Using GPAW 26.7.0 and PBE, the maximum zone-centre phonon frequency without LO shift and band gap were calculated for 10 crystals of four elements, as listed in the table below.

| crystal | structure | max. phonon at Γ, no LO shift (cm⁻¹) | band gap (eV) |
|---|---|---|---|
| CdHgPCl | Pmm2 | 361.8 | 0.91 |
| Li4Mg2GaAu | R3m | 353.3 | 0.00 |
| AlInSbAs | R3m | 332.4 | 0.00 |
| Ca6SbPCl6 | P4/mmm | 307.5 | 1.79 |
| In3SbAsP | P3m1 | 282.3 | 0.00 |
| Lu2Al2InAs | Amm2 | 280.3 | 0.00 |
| La2SbClF2 | P4mm | 268.7 | 0.24 |
| In2CdTe2Se2 | C2 | 187.8 | 0.72 |
| Zn2Pb2TeSe3 | Fmm2 | 185.5 | 0.51 |
| AuSbTeSe | P3m1 | 131.8 | 0.00 |

Sorting the crystals by band gap does not bring any clear order into the maximum zone-centre phonon frequency without LO shift.